### Calculated band gaps for crystals of space group Pm that contain nitrogen

For 8 crystals of space group Pm that contain nitrogen we calculated the band gaps with HSE06@PBE in GPAW, and the results are gathered in the table below. Before these calculations, all structures were relaxed with LDA. The mean atomic mass is not a result of the calculations but follows directly from the chemical formula.

```
crystal       mean atomic mass (u)  band gap (eV)
HfGe3Sn4N8                   61.45            1.4
HfSi2GeSn2N8                 46.91            2.9
HfSi2N4                      41.53            3.8
Nb3AlGa2N8                   39.80            2.0
YAlGa2N4                     38.92            3.0
Si2Ge3SnN8                   36.06            3.9
Si5PbN8                      32.83            3.0
Si2GeN4                      26.40            5.4
```

The largest band gap in the table belongs to Si2GeN4 (5.4 eV), and the smallest to HfGe3Sn4N8 (1.4 eV). Sorting the table by band gap shows the mean atomic mass mostly falling, so crystals with a larger band gap usually have a lower mean atomic mass. HfSi2N4 and YAlGa2N4 break the pattern: HfSi2N4 has the larger band gap of the two (3.8 eV versus 3.0 eV), and still its mean atomic mass (41.53 u) is higher than that of YAlGa2N4 (38.92 u). Averaged over the 5 crystals that contain silicon, the band gap is 3.8 eV, compared with 2.1 eV for the rest.